Using VASP 6.6.1 with PBEsol, the mean nearest-neighbour distance and density of 17 crystals of two elements were calculated, and they are listed in the following table.

<table>
<tr><th>crystal</th><th>structure</th><th>mean nearest-neighbour distance (Å)</th><th>density (g/cm³)</th></tr>
<tr><td>MgAl</td><td>P2/m</td><td>2.897</td><td>2.21</td></tr>
<tr><td>CaCl2</td><td>rutile</td><td>2.720</td><td>2.21</td></tr>
<tr><td>LiTi2</td><td>P6_3/mmc</td><td>2.633</td><td>3.61</td></tr>
<tr><td>Ti3Al4</td><td>I4/mmm</td><td>2.758</td><td>3.73</td></tr>
<tr><td>CsSn</td><td>Cmcm</td><td>3.387</td><td>4.39</td></tr>
<tr><td>GaSb</td><td>P4_2/mnm</td><td>2.636</td><td>5.26</td></tr>
<tr><td>ZrC</td><td>wurtzite</td><td>2.228</td><td>5.68</td></tr>
<tr><td>Zr2Ti3</td><td>R-3m</td><td>2.763</td><td>5.81</td></tr>
<tr><td>La3Si2</td><td>P4/mbm</td><td>2.874</td><td>5.87</td></tr>
<tr><td>NiP</td><td>Pbca</td><td>2.220</td><td>6.08</td></tr>
<tr><td>SnC</td><td>R-3m</td><td>1.874</td><td>6.61</td></tr>
<tr><td>Ag2O3</td><td>Fdd2</td><td>1.978</td><td>7.11</td></tr>
<tr><td>BiSb7</td><td>R3m</td><td>2.937</td><td>7.18</td></tr>
<tr><td>TiTc</td><td>CsCl type</td><td>2.656</td><td>8.40</td></tr>
<tr><td>Nb3Mo</td><td>Fm-3m</td><td>2.795</td><td>9.26</td></tr>
<tr><td>CdAu</td><td>Pnma</td><td>2.891</td><td>14.11</td></tr>
<tr><td>AlAu3</td><td>Cu3Au type</td><td>2.856</td><td>15.57</td></tr>
</table>

With a mean nearest-neighbour distance of 2.874 Å, La3Si2 is very close to AlAu3 (2.856 Å), but its density of 5.87 g/cm³ differs clearly from the 15.57 g/cm³ of AlAu3. No clear connection between the mean nearest-neighbour distance and the density can be seen in this table.